## Crystals of space group P6_3/mmc: minimum direct gaps

The values in the table come from LDA calculations in VASP and give the minimum direct gaps of 9 crystals of space group P6_3/mmc. The crystal structures come from an earlier relaxation with r2SCAN. We take the mean atomic mass directly from the formula rather than from the calculations.

| crystal | mean atomic mass (u) | minimum direct gap (eV) |
|---|---|---|
| Na3P | 25 | 0.4 |
| MgMoN2 | 37 | 1.6 |
| AlAgS2 | 50 | 1.7 |
| LaCuO2 | 59 | 2.5 |
| CsCdBr3 | 97 | 2.7 |
| GeO2 | 35 | 3.0 |
| Ba3CaNb2O9 | 52 | 3.1 |
| LiLaO2 | 44 | 3.3 |
| Al11InO17 | 24 | 3.8 |

Comparing the mean atomic mass with the minimum direct gap, we see no consistent pattern in this table. The 5 crystals that contain oxygen have a mean minimum direct gap of 3.1 eV, the others a mean of 1.6 eV. The minimum direct gap ranges from 0.4 eV for Na3P to 3.8 eV for Al11InO17.